Results for crystals that contain zinc: Debye temperature, band gap and effective electron mass

Calculated with PBEsol in the unnamed code, the Debye temperature, band gap and effective electron mass of 10 crystals that contain zinc are collected in the table below.

| crystal | structure | elastic Debye temperature (K) | band gap (eV) | electron mass (mₑ) |
|---|---|---|---|---|
| Zn4TeSe2S | P3m1 | 269 | 0.35 | 0.107 |
| ZnCd3Te2SeS | Cm | 191 | 0.49 | 0.064 |
| ZnGaCuS3 | Cm | 360 | 0.58 | 0.135 |
| MgZnCd2Se4 | I-4 | 212 | 1.13 | 0.102 |
| Mg2Zn3CdO6 | R3 | 392 | 1.20 | 0.203 |
| Zn4BeTe2Se3 | Imm2 | 270 | 1.20 | 0.116 |
| Mg2ZnCdSe4 | P3m1 | 218 | 1.26 | 0.124 |
| Mg2Zn2CdS5 | Imm2 | 308 | 2.05 | 0.200 |
| Zn4SiGe3O12 | R3 | 671 | 2.06 | 0.251 |
| MgZn3F8 | Immm | 436 | 4.01 | 0.459 |

Of all entries, Zn4SiGe3O12 reaches the highest Debye temperature (671 K) and ZnCd3Te2SeS the lowest (191 K). The effective electron mass and the Debye temperature mostly rise together across the table. Mg2ZnCdSe4 and Zn4TeSe2S run against this tendency: Mg2ZnCdSe4 has the larger effective electron mass (0.124 mₑ against 0.107 mₑ), yet its Debye temperature is lower, 218 K against 269 K. The 5 crystals that contain selenium have a mean Debye temperature of 232 K, the others one of 433 K.